In this section we turn to 6 crystals with the rutile structure, whose lattice parameter c and minimum direct gap were calculated with optB88-vdW using VASP 6.6.1 and are set out in the table below. Of the quantities in the table, only the mean atomic mass is not a calculated result, being given by the formula of each crystal.

```
crystal  c (Å)  mean atomic mass (u)  minimum direct gap (eV)
Te2C      4.59                  89.1                     1.41
Se2C      5.90                  56.7                     2.06
SnO2      3.24                  50.2                     0.72
GeO2      2.93                  34.9                     1.08
CS2       5.84                  25.4                     2.73
CO2       4.66                  14.7                     6.94
```

The minimum direct gap broadly follows the lattice parameter c, so that crystals whose lattice parameter c is larger tend to have a minimum direct gap that is larger too. The tendency does not hold everywhere. Compared with CO2, Se2C has the larger lattice parameter c (5.90 Å against 4.66 Å) but a minimum direct gap that is smaller, 2.06 eV against 6.94 eV.